**Defect formation energy, maximum shift of a host atom and gap between filled and empty levels of point defects in crystals that contain magnesium**

For 8 point defects in crystals that contain magnesium, the table reports the defect formation energy, maximum shift of a host atom and gap between filled and empty levels. These are calculated values: the unnamed code was used with PBE throughout.

| crystal | crystal structure | defect | defect formation energy (eV) | max. shift of a host atom (Å) | gap between filled and empty levels (eV) |
|---|---|---|---|---|---|
| MgZnSeS | P3m1 | Zn vacancy (next to 3 S and 1 Se), cell of 47 atoms | 4.0 | 0.3 | 0.000 |
| Mg2TiO4 | spinel | Ti vacancy, cell of 27 atoms | 15.6 | 0.3 | 0.000 |
| MgZnO2 | P3m1 | Zn vacancy, cell of 35 atoms | 5.5 | 0.4 | 0.000 |
| MgO | wurtzite | Cu interstitial, cell of 49 atoms | 5.1 | 1.1 | 0.000 |
| Mg6BiSbAs2 | C2 | Sb-on-As antisite (site 1 of 2), cell of 30 atoms | 0.7 | 0.3 | 0.562 |
| MgCd2Te2S | I-4m2 | Cd vacancy, cell of 29 atoms | 2.7 | 0.8 | 0.905 |
| Mg3Zn5O8 | Cm | Mg-on-Zn antisite (site 1 of 4), cell of 32 atoms | -2.4 | 0.0 | 1.696 |
| MgGeO3 | C2/m | O vacancy (site 3 of 3), cell of 29 atoms | 3.4 | 0.3 | 2.376 |

Crystals with a larger gap between filled and empty levels mostly have a lower defect formation energy, though not in every case. The O vacancy in MgGeO3 and the Sb-on-As antisite in Mg6BiSbAs2 go against this tendency. The gap between filled and empty levels of the O vacancy in MgGeO3 (2.376 eV) is larger than that of the Sb-on-As antisite in Mg6BiSbAs2 (0.562 eV), yet its defect formation energy (3.4 eV) is higher than the defect formation energy of the Sb-on-As antisite in Mg6BiSbAs2 (0.7 eV). For all defects, the charge is zero and the energy is based on exchanging atoms with the pure elements.